For 19 crystals with the Heusler structure, lattice parameter a and Drude plasma energy as calculated with PBEsol using the unnamed code.

| crystal | a (Å) | Drude plasma energy (eV) |
|---|---|---|
| Ti2AlMo | 6.288 | 3.56 |
| TaCuRu2 | 6.067 | 5.44 |
| Al2RhIr | 5.963 | 4.74 |
| AlCu2Pt | 5.919 | 8.27 |
| TaCu2W | 6.080 | 4.94 |
| AlRu2W | 6.069 | 4.06 |
| HfInCu2 | 6.314 | 5.49 |
| TiTaMo2 | 6.327 | 7.91 |
| TiTaW2 | 6.355 | 8.27 |
| Al2NiPt | 5.942 | 7.29 |
| TiTaCu2 | 6.113 | 3.65 |
| Al2CuIr | 5.965 | 7.19 |
| TaNbSi2 | 6.251 | 6.07 |
| AlGaCo2 | 5.660 | 4.17 |
| Ga2CoCu | 5.799 | 6.32 |
| MgScCu2 | 6.307 | 5.59 |
| Al2CuRh | 5.939 | 7.32 |
| ScInCu2 | 6.317 | 4.93 |
| ZrAlGa2 | 6.553 | 6.24 |

No clear link between Drude plasma energy and lattice parameter a appears here.